The table below lists the density, bulk modulus and shear modulus of 10 crystals of space group Imma, calculated with MACE-MPA-0 in MACE. Note on the columns: the mean atomic mass is obtained from the formula, not from the calculations.

```
crystal,density (g/cm³),bulk modulus (GPa),shear modulus (GPa),mean atomic mass (u)
NiIr,16.1,283.4,128.7,125.5
La2HfTiO7,6.8,178.7,85.4,56.0
Mg2NbO4,4.2,148.1,62.4,29.4
MgZnSnO4,5.5,150.9,58.7,38.9
CaRuO3,5.3,164.1,45.3,37.8
MnCoNiS4,4.7,107.6,43.6,43.0
ScInFeS4,3.8,77.2,25.3,49.1
TiSnS4,3.7,46.0,23.9,49.1
HfSnS4,4.9,42.5,23.7,70.9
ZrSnS4,3.9,39.6,22.7,56.4
```

The shear modulus and the bulk modulus tend to rise together: where the shear modulus is higher, the bulk modulus is usually higher too. Compare Mg2NbO4 and CaRuO3: the shear modulus is 62.4 GPa for Mg2NbO4 and 45.3 GPa for CaRuO3, so Mg2NbO4 has the higher shear modulus. Its bulk modulus, however, is lower: 148.1 GPa against 164.1 GPa. The series TiSnS4 23.9 GPa, ZrSnS4 22.7 GPa, HfSnS4 23.7 GPa varies only one element down a group of the periodic table. The shear modulus does not move consistently in either direction. Averaged over the 5 crystals that contain sulfur, the shear modulus is 27.8 GPa, compared with 76.1 GPa for the remaining crystals.